**Worked example: volume per atom, density and net spin moment per atom of crystals of space group Pm-3n**

The table below lists the calculated volume per atom, density and net spin moment per atom of 11 crystals of space group Pm-3n, obtained with PBEsol in VASP.

```
crystal  volume per atom (Å³)  density (g/cm³)  net moment per atom (μB)
Mn3Si                  10.619             7.54                      0.41
Fe3Si                  10.957             7.41                      1.51
Mn3Ge                  11.167             8.83                      0.55
V3Cu                   12.585             7.14                      0.18
VSi3                   13.134             4.27                      0.30
V3Ga                   13.183             7.01                      0.04
V3Al                   13.423             5.56                      0.15
CoMo3                  14.092            10.22                      0.28
VGe3                   15.706             7.11                      0.38
Ti                     16.619             4.78                      0.29
VPb3                   25.770            10.83                      0.80
```

At the top of the range stands VPb3, with a volume per atom of 25.770 Å³. At the bottom stands Mn3Si, with 10.619 Å³. If the crystals are sorted by net spin moment per atom, the volume per atom column does not follow in any clear way. If only the 3 crystals that contain silicon are taken, the mean volume per atom is 11.570 Å³. Without them it is 15.318 Å³.